The following table gathers 16 crystals that contain oxygen, together with their elastic constant C11, elastic constant C13 and refractive index as calculated at the PBEsol level in VASP.

```
crystal     structure  C11 (GPa)  C13 (GPa)  long-wavelength refractive index
ZrO2         P4_2/mnm      254.5     150.01                             2.269
LaNbGe2O8       I-4m2      304.0     119.43                             2.217
CaZn3O4         I-42m      152.3     115.60                             2.098
ScGaIn2O6       P-6m2      266.6     113.91                             2.152
Mg2ZnCdO4       P-4m2      189.8     111.70                             2.051
CdTiO3            R-3      289.8     108.50                             2.401
ScNO4        I4_1/amd      191.1     104.61                             2.052
KLaHf2O6       P4/mmm      345.8     101.34                             2.146
Zn4SiGeO8        P3m1      150.6      94.40                             1.990
Zr2HfPb3O9       P3m1      242.4      86.33                             2.448
Mg2Pt3O8         R-3m      250.7      85.90                             2.423
Mg4SiSnO8        P3m1      149.8      62.46                             1.801
LiPbBO4           I-4      134.2      60.01                             2.151
CaMoO4         I4_1/a      144.5      49.21                             2.020
Li8SnO6        P6_3cm      126.1      43.69                             1.803
ScSbO4            I-4       22.2       5.27                             1.560
```

- The refractive index is highest for Zr2HfPb3O9, at 2.448, and lowest for ScSbO4, at 1.560.
- There is a general tendency in the table for the refractive index to increase as the elastic constant C11 increases.
- You can see an exception in KLaHf2O6 and Zr2HfPb3O9: KLaHf2O6 has the higher elastic constant C11 of the two, 345.8 GPa compared with 242.4 GPa, and still its refractive index (2.146) is lower than that of Zr2HfPb3O9 (2.448).
- A mean refractive index of 1.921 is found for the 3 crystals that contain scandium, against 2.140 for all the others.

These results do not establish that every crystal listed can be made, and some of them exist only on paper.